Table of band gaps for crystals that contain sodium

Listed below are 9 crystals that contain sodium with their band gaps. These are calculated values, obtained with PBE in SIESTA 5.4.2. The structures were not relaxed in these calculations but had been relaxed with PBEsol before. The mean atomic mass in the table is not a result of the calculations. It follows directly from the formula.

| crystal | structure | mean atomic mass (u) | band gap (eV) |
|---|---|---|---|
| Na4PdPt | R-3m | 65.6 | 0.00 |
| NaPtRhBi | F-43m | 132.5 | 0.00 |
| Na2HfMoO6 | R3 | 41.6 | 1.78 |
| Na2CaZrO4 | P-1 | 30.2 | 4.28 |
| NaAsH4O5 | P2_1/m | 16.5 | 3.97 |
| NaLaPb2O6 | P4/mmm | 67.2 | 0.00 |
| Na2Ta3MnO8 | R3m | 55.1 | 0.00 |
| NaVO3 | C2/c | 24.4 | 3.28 |
| Na2TaNbO6 | R-3 | 41.6 | 2.26 |

There is a general tendency for the mean atomic mass to be lower where the band gap is larger. This does not hold for Na2CaZrO4 and NaAsH4O5. The band gap of Na2CaZrO4 is larger, at 4.28 eV against 3.97 eV, but its mean atomic mass is higher, at 30.2 u against 16.5 u.

As a rule, the band gaps from PBE fall below the measured values. Calculations of this kind do not show whether all of these crystals can actually be made, and some of them exist only on paper.